### Crystals of three elements: effective electron masses

These 7 crystals of three elements are listed with their effective electron masses, which we calculated with RPBE+U in VASP. The atoms sit where a prior PBE relaxation put them. Mean atomic mass is read off the composition, so it is not a result of the runs.

\begin{tabular}{lrrr}
\hline
crystal & structure & electron mass (mₑ) & mean atomic mass (u) \\
\hline
LaGd3O6 & P3m1 & 0.9 & 70.67 \\
Na3VO4 & I-42m & 2.5 & 22.99 \\
LaGd3S6 & P3m1 & 0.6 & 80.30 \\
Na3PO4 & I-42m & 0.5 & 20.49 \\
GdScO3 & P3m1 & 1.0 & 50.04 \\
ZnSnO2 & P3m1 & 0.6 & 54.02 \\
Na3BiO4 & I-42m & 0.6 & 42.74 \\
\hline
\end{tabular}

Na3VO4 has the largest effective electron mass in the table, 2.5 mₑ, while Na3PO4 has the smallest, 0.5 mₑ. Knowing the mean atomic mass here tells you little about the effective electron mass.